All values in the table below are results of calculations with PBEsol in ABINIT 10.8.3. They give the elastic constant C33, mean nearest-neighbour distance, minimum direct gap and longitudinal speed of sound of 9 crystals of space group P-4m2.

| crystal | C33 (GPa) | mean nearest-neighbour distance (Å) | minimum direct gap (eV) | longitudinal speed of sound (km/s) |
|---|---|---|---|---|
| Ga2SbP | 104.3 | 2.460 | 0.26 | 4.829 |
| MgHgSe2 | 55.6 | 2.592 | 0.56 | 3.430 |
| MgCdSe2 | 58.7 | 2.587 | 1.42 | 3.929 |
| Al2Ga3InP6 | 124.3 | 2.381 | 1.33 | 6.226 |
| InBN2 | 428.5 | 1.777 | 0.80 | 7.599 |
| ScInN2 | 165.9 | 2.109 | 1.94 | 6.160 |
| MgHgS2 | 66.5 | 2.473 | 1.07 | 4.014 |
| YGaN2 | 171.4 | 2.065 | 1.75 | 5.815 |
| MgZnSe2 | 74.5 | 2.482 | 1.75 | 4.403 |

The elastic constant C33 and the longitudinal speed of sound tend to rise together across the table. Of YGaN2 and Al2Ga3InP6, it is YGaN2 that has the higher elastic constant C33 (171.4 GPa, against 124.3 GPa for Al2Ga3InP6). Its longitudinal speed of sound, however, is lower: 5.815 km/s against 6.226 km/s.

In the series MgZnSe2 4.403 km/s, MgCdSe2 3.929 km/s, MgHgSe2 3.430 km/s, a single element is replaced by the next one down its group, and the longitudinal speed of sound falls at each step. The longitudinal speed of sound ranges from 3.430 km/s for MgHgSe2 to 7.599 km/s for InBN2. A mean longitudinal speed of sound of 6.662 km/s is found for the 3 crystals that contain indium, and one of 4.403 km/s for the rest.